## Data on minimum optical phonon frequency, mean nearest-neighbour distance, density and maximum zone-centre phonon frequency without LO shift for crystals of space group P-42_1m that contain oxygen

For 9 crystals of space group P-42_1m that contain oxygen, the table reports minimum optical phonon frequency, mean nearest-neighbour distance, density and maximum zone-centre phonon frequency without LO shift. All entries come from SevenNet-0 calculations run in SevenNet.

| crystal | min. optical phonon at Γ (cm⁻¹) | mean nearest-neighbour distance (Å) | density (g/cm³) | max. phonon at Γ, no LO shift (cm⁻¹) |
|---|---|---|---|---|
| PtIrO4 | 100.1 | 1.990 | 11.1 | 680.85 |
| Ta2PdO6 | 25.6 | 1.951 | 8.5 | 861.69 |
| Sr2MgPb2O7 | −73.3 | 2.113 | 5.6 | 599.33 |
| MgAs2O6 | 108.9 | 1.807 | 4.9 | 863.41 |
| VGaO4 | −105.8 | 1.843 | 4.9 | 875.79 |
| MgNb2O6 | −103.8 | 1.950 | 4.7 | 829.68 |
| TiVO4 | −112.8 | 1.895 | 4.2 | 702.10 |
| VAlO4 | −119.3 | 1.834 | 4.0 | 894.65 |
| Y2Si3P4O3 | 67.3 | 2.012 | 3.3 | 758.78 |

Across the table, mean nearest-neighbour distance mostly falls as maximum zone-centre phonon frequency without LO shift increases, so a higher maximum zone-centre phonon frequency without LO shift tends to mean a smaller mean nearest-neighbour distance. Consider Ta2PdO6 and TiVO4. Although the maximum zone-centre phonon frequency without LO shift of Ta2PdO6 is higher (861.69 cm⁻¹ against 702.10 cm⁻¹), its mean nearest-neighbour distance is larger: 1.951 Å against 1.895 Å. Imaginary phonon frequencies are listed here as negative numbers. Where one appears, the structure is not stable in this form.